# Formation energy and lattice parameter a across crystals with the half-Heusler structure

Below you'll find formation energy and lattice parameter a for 11 crystals with the half-Heusler structure. These are calculated values. I used SevenNet 0.13.0 with SevenNet-l3i5+D3(BJ). The mean atomic mass only depends on the formula. It isn't one of the calculated values.

| crystal | formation energy (eV/atom) | mean atomic mass (u) | a (Å) |
|---|---|---|---|
| NbRhPb | -0.0114 | 134 | 6.2367 |
| NbRhSn | -0.4752 | 105 | 6.1614 |
| NbRhGe | -0.4969 | 89 | 5.9379 |
| HfRhBi | -0.6325 | 163 | 6.3655 |
| NbRhSi | -0.6568 | 75 | 5.8410 |
| HfRhP | -0.9478 | 104 | 5.8924 |
| HfRhSb | -0.9503 | 134 | 6.2501 |
| ScPdP | -0.9764 | 61 | 6.0295 |
| ZrPtSn | -1.0243 | 135 | 6.3551 |
| ScPdAs | -1.0244 | 75 | 6.1193 |
| ScPdSb | -1.0697 | 91 | 6.2930 |

Mean atomic mass and lattice parameter a tend to go together. Where the mean atomic mass is higher, the lattice parameter a is usually larger too. It doesn't hold for every pair. HfRhP has a mean atomic mass of 104 u and ScPdAs one of 75 u. Still, the lattice parameter a of HfRhP (5.8924 Å) is smaller than that of ScPdAs (6.1193 Å). NbRhPb and ScPdSb are another exception. NbRhPb has the higher mean atomic mass, 134 u against 91 u. Still, its lattice parameter a is smaller, 6.2367 Å against 6.2930 Å. The series NbRhSi 5.8410 Å, NbRhGe 5.9379 Å, NbRhSn 6.1614 Å, NbRhPb 6.2367 Å changes just one element, down a group. The lattice parameter a goes up each time.